Each of the 12 point defects in crystals that contain iridium in the table has been treated with HSE06 in the unnamed plane-wave code, and the distance to the site's neighbours, change in volume per atom and density of states near the Fermi level given there are the results of these calculations.

\begin{tabular}{lrrrrr}
\hline
crystal & crystal structure & defect & mean distance to neighbours (Å) & change in volume (\%) & DOS within 0.4 eV of the Fermi level (states/eV per atom) \\
\hline
TaAl4Ir5 & P4/mmm & Nb-doped, cell of 40 atoms & 2.86 & 0.00 & 0.2 \\
IrGe4 & P3\_121 & As-doped, cell of 30 atoms & 2.55 & -0.13 & 0.2 \\
BaIn9Ir2 & P6/mmm & Cd-doped, cell of 24 atoms & 3.15 & -0.27 & 0.2 \\
Al3Ir & P6\_3/mmc & 16.7\% Ga & 2.75 & 0.37 & 0.2 \\
Ba2IrO4 & I4/mmm & Al-doped, cell of 35 atoms & 1.97 & -0.65 & 0.2 \\
IrO2 & P4\_2/mnm & S-doped, cell of 24 atoms & 2.10 & 3.79 & 0.3 \\
Ir3W & P6\_3/mmc & Cu-doped, cell of 24 atoms & 2.71 & -0.39 & 0.4 \\
LaGa2PtIr & Cmme & Ge-doped, cell of 30 atoms & 2.47 & -0.22 & 0.4 \\
BaIrGe & P4/nmm & Si-doped, cell of 48 atoms & 2.36 & -0.21 & 0.5 \\
AlIr & CsCl type & 12.5\% Pb & 2.70 & 5.46 & 0.5 \\
La8Pt5Ir & I-4 & 12.5\% Hf & 2.77 & -2.85 & 0.6 \\
NbIr & P4/mmm & Zr-doped, cell of 32 atoms & 2.87 & 0.74 & 0.7 \\
\hline
\end{tabular}

The largest distance to the site's neighbours in the table, 3.15 Å, belongs to Cd-doped BaIn9Ir2, whereas Al-doped Ba2IrO4 has the smallest, 1.97 Å. No clear relation between density of states near the Fermi level and distance to the site's neighbours emerges from this table.